# Computed density, band gap and volume per atom for a set of crystals of space group R3m

Listed below are 17 crystals of space group R3m with their density, band gap and volume per atom. All values were computed with LDA using VASP 6.6.1.

```
crystal	density (g/cm³)	band gap (eV)	volume per atom (Å³)
Fe3Co2Pd2	10.08	0.000	11.73
PdPtSe2	10.23	0.000	18.64
TaCo3CuW	14.11	0.000	11.87
TaCuRh3W	14.48	0.000	14.09
AlGa4Bi3P2	6.32	0.000	26.15
GaAgTeO	7.49	0.000	17.81
BiSb	8.68	0.000	31.63
NbSe2	6.72	0.000	20.66
GaInSe2	5.56	0.277	25.59
AlIn3As3P	5.11	0.280	25.50
AlGaSbAs	4.84	0.427	25.15
ZrSiC2	4.59	0.911	12.95
Zn3AlInO6	5.88	1.416	11.14
MgZn4S5	3.84	2.199	19.27
MgGaInO4	5.70	2.246	11.35
BaSrHf2O6	8.23	3.596	13.68
ScAlMgO4	3.63	4.444	10.48
```

- Extremes of density: maximum 14.48 g/cm³ (TaCuRh3W), minimum 3.63 g/cm³ (ScAlMgO4).
- A larger band gap mostly goes with a lower density in these crystals.
- The trend does not hold for BaSrHf2O6 relative to GaInSe2: band gap 3.596 eV against 0.277 eV, density 8.23 g/cm³ against 5.56 g/cm³. The crystal with the larger band gap thus has the higher density.
- For the 3 members that contain magnesium, the mean density is 4.39 g/cm³. For all other members it is 8.02 g/cm³.

As a rule, LDA slightly underestimates volumes and so slightly overestimates densities. Calculations of this kind do not show whether all of these crystals can be made. Some of them exist only on paper.